**Films with (100) faces: calculated mean nearest-neighbour distance, work function and density of states near the Fermi level**

For 12 films with (100) faces, the mean nearest-neighbour distance, work function and density of states near the Fermi level were determined by calculation. The method was r2SCAN+rVV10 and the code was the unnamed code.

| crystal | crystal structure | film | mean nearest-neighbour distance (Å) | work function (eV) | DOS within 0.2 eV of the Fermi level (states/eV per atom) |
|---|---|---|---|---|---|
| V8N(100) | P4_2/mnm | 12.9 Å | 2.196 | 4.864 | 1.03 |
| GaNi7P2(100) | I4/mmm | 5.4 Å | 2.235 | 4.723 | 0.57 |
| CoAuSi2(100) | Pmn2_1 | 7.0 Å | 2.270 | 4.876 | 0.40 |
| NiPdSi2(100) | Pmn2_1 | 8.5 Å | 2.292 | 4.851 | 0.38 |
| NiSi(100) | Pmmn | 13.3 Å | 2.298 | 4.914 | 0.30 |
| ZrNi2Si2(100) | I4/mmm | 5.6 Å | 2.327 | 4.630 | 0.73 |
| ThCoSi3(100) | I4mm | 12.4 Å | 2.398 | 4.004 | 0.37 |
| YRh2Ge2(100) | I4/mmm | 4.1 Å | 2.471 | 4.475 | 0.74 |
| Nb2Ni(100) | I4/mcm | 12.3 Å | 2.535 | 3.672 | 1.09 |
| Hf2TaSi2(100) | P4/mbm | 10.2 Å | 2.574 | 4.068 | 0.66 |
| TiSi(100) | Cmmm | 9.0 Å | 2.631 | 3.949 | 0.71 |
| Ti2In5(100) | P4/mbm | 5.0 Å | 2.858 | 3.982 | 1.31 |

In broad terms, the mean nearest-neighbour distance tends to be smaller where the work function is larger. Comparing NiSi(100) with GaNi7P2(100) illustrates a departure from the trend. With a work function of 4.914 eV against 4.723 eV, NiSi(100) might be expected to follow the pattern, yet its mean nearest-neighbour distance of 2.298 Å is larger than the 2.235 Å found for GaNi7P2(100). The mean nearest-neighbour distance is largest for Ti2In5(100), at 2.858 Å, and smallest for V8N(100), at 2.196 Å.